Calculations with r2SCAN+rVV10 in VASP give the extinction coefficient at 589 nm, onset of strong absorption, extinction coefficient at 193 nm and refractive index at 589 nm listed below for 15 crystals of three elements.

| crystal | extinction coefficient at 589 nm | onset of absorption above 10 per μm (eV) | extinction coefficient at 193 nm | refractive index at 589 nm |
|---|---|---|---|---|
| NaCdF3 (cubic perovskite) | 0.00 | 5.45 | 0.405 | 1.427 |
| RbCdF3 (cubic perovskite) | 0.00 | 6.07 | 0.232 | 1.518 |
| CsCdF3 (cubic perovskite) | 0.00 | 6.27 | 0.174 | 1.601 |
| SiC2N4 (Pn-3m) | 0.00 | 4.91 | 1.290 | 1.698 |
| PdGeO3 (C2/m) | 0.15 | 4.16 | 1.271 | 2.399 |
| SnPb5O8 (P-1) | 0.00 | 3.04 | 1.402 | 2.536 |
| LaFeO3 (P4mm) | 0.34 | 3.23 | 0.814 | 2.659 |
| GePb5O8 (P-1) | 0.00 | 2.87 | 1.466 | 2.682 |
| SiPb5O8 (P-1) | 0.00 | 2.86 | 1.376 | 2.698 |
| CaAg2S2 (P-3m1) | 0.23 | 3.25 | 1.689 | 2.734 |
| Lu2Ge2O5 (P-3m1) | 0.36 | 2.48 | 1.189 | 2.737 |
| In2Ge2O5 (P-3m1) | 0.61 | 1.79 | 1.580 | 2.929 |
| Al2PN (Amm2) | 0.33 | 2.71 | 2.529 | 2.992 |
| BiFeO3 (P4mm) | 0.07 | 2.44 | 1.653 | 3.082 |
| B2PN (Amm2) | 0.48 | 2.09 | 0.608 | 3.372 |

On the whole, a higher extinction coefficient at 589 nm goes together with a higher refractive index at 589 nm in this table. An exception is found in PdGeO3 and SiPb5O8: although the extinction coefficient at 589 nm of PdGeO3 is higher (0.15 against 0.00), its refractive index at 589 nm is lower than that of SiPb5O8 (2.399 against 2.698). Similarly, LaFeO3 and BiFeO3 do not conform. The extinction coefficient at 589 nm of LaFeO3, 0.34, is higher than the 0.07 of BiFeO3. Even so, the refractive index at 589 nm of LaFeO3 (2.659) is lower than that of BiFeO3 (3.082).